# Crystals of three elements: calculated band gap and effective hole mass

The following values of band gap and effective hole mass for 10 crystals of three elements are calculated, not measured. The calculations used WC as implemented in FLEUR MaX-R8.1. The geometries come from an earlier relaxation with r2SCAN. Unlike the other columns, the mean atomic mass is fixed by the formula and was not calculated.

| crystal | structure | mean atomic mass (u) | band gap (eV) | hole mass (mₑ) |
|---|---|---|---|---|
| LaScO3 | P-6m2 | 46.37 | 1.50 | 1.518 |
| LaLuO3 | R-3c | 72.38 | 3.78 | 0.902 |
| Sr2CaO3 | P-3m1 | 43.89 | 3.26 | 0.800 |
| LiAlS2 | P6_3/mmc | 24.51 | 1.91 | 0.788 |
| ScH2F | P4/mmm | 16.49 | 2.06 | 0.643 |
| BeAl2C2 | P-3m1 | 17.40 | 1.04 | 0.519 |
| CaAl2C2 | P-3m1 | 23.61 | 0.74 | 0.475 |
| InBN2 | P-4m2 | 38.41 | 0.77 | 0.289 |
| ScInS2 | R-3m | 55.97 | 0.35 | 0.275 |
| Ge6Te5Se | Cm | 96.06 | 0.43 | 0.255 |

The largest effective hole mass here belongs to LaScO3 (1.518 mₑ), and the smallest to Ge6Te5Se (0.255 mₑ). There is a broad tendency for the band gap and the effective hole mass to rise together, with some exceptions. Sr2CaO3 and LaScO3 run against this trend. The band gap of Sr2CaO3 is larger (3.26 eV versus 1.50 eV), while its effective hole mass is smaller (0.800 mₑ versus 1.518 mₑ). Among the 3 crystals that contain oxygen, the effective hole mass averages 1.073 mₑ. Among the remaining crystals it averages 0.463 mₑ.